The table below gives calculated values of the electron affinity, ionisation energy and band gap for 6 single layers that contain oxygen. All calculations used PBE0@PBE as implemented in GPAW. All calculations were performed on structures relaxed beforehand with PBE.

| crystal | electron affinity (eV) | ionisation energy (eV) | band gap (eV) |
|---|---|---|---|
| Bi4Se3O3 | 4.63 | 6.5 | 1.863 |
| WO2 | 4.33 | 7.1 | 2.762 |
| ZnO | 2.97 | 6.2 | 3.186 |
| MgSnO2 | 2.33 | 6.0 | 3.705 |
| MgPbO2 | 1.62 | 5.6 | 4.011 |
| PbO | 1.54 | 5.8 | 4.234 |

WO2 shows the highest ionisation energy in the set, 7.1 eV, and MgPbO2 the lowest, 5.6 eV. Crystals with a larger band gap tend to have a lower ionisation energy. Exceptions do occur. WO2 has a larger band gap than Bi4Se3O3 (2.762 eV against 1.863 eV), yet its ionisation energy is higher (7.1 eV against 6.5 eV).